**Computed elastic constant C11 and mean nearest-neighbour distance of crystals that contain lithium**

Listed below are 15 crystals that contain lithium together with their elastic constant C11 and mean nearest-neighbour distance. These quantities were computed with CHGNet 0.3.0, and the calculations were run in the chgnet package.

\begin{tabular}{lrr}
\hline
crystal & C11 (GPa) & mean nearest-neighbour distance (Å) \\
\hline
Li2NbVO6 (R-3) & 237.8 & 1.94 \\
Li2TaSbO6 (R-3) & 214.2 & 2.00 \\
LiZnN (half-Heusler) & 207.8 & 2.13 \\
LiTaO3 (R3c) & 180.3 & 1.96 \\
LiTiO2 (P4/mmm) & 165.0 & 1.99 \\
LiNbO3 (R-3) & 144.2 & 1.96 \\
LiNbO3 (R3c) & 143.8 & 1.94 \\
Li2MoSnO6 (R3) & 127.0 & 1.99 \\
Li2SnO2 (P-3m1) & 118.4 & 2.10 \\
LiCrS2 (P-3m1) & 107.9 & 2.47 \\
LiGa2Ru (Heusler) & 78.5 & 2.65 \\
LiZnP (half-Heusler) & 72.4 & 2.48 \\
LiPb (CsCl type) & 33.1 & 3.08 \\
LiInTe2 (I-42d) & 32.7 & 2.78 \\
LiGa (Fd-3m) & 18.0 & 2.72 \\
\hline
\end{tabular}

The values of the elastic constant C11 span the interval between 18.0 GPa, found for LiGa, and 237.8 GPa, found for Li2NbVO6. Crystals with a higher elastic constant C11 generally have a smaller mean nearest-neighbour distance, although the relation is not strict. One deviation concerns Li2TaSbO6 and LiNbO3 (R3c). The elastic constant C11 is higher for Li2TaSbO6, at 214.2 GPa against 143.8 GPa, but the mean nearest-neighbour distance of Li2TaSbO6, 2.00 Å, is larger than that of LiNbO3 (R3c), 1.94 Å. Taken as a group, the 8 crystals that contain oxygen reach a mean elastic constant C11 of 166.3 GPa. The mean for the rest of the table is 78.6 GPa.

Calculations of this kind do not establish whether all of these crystals can be synthesized, and some of them exist only as theoretical structures.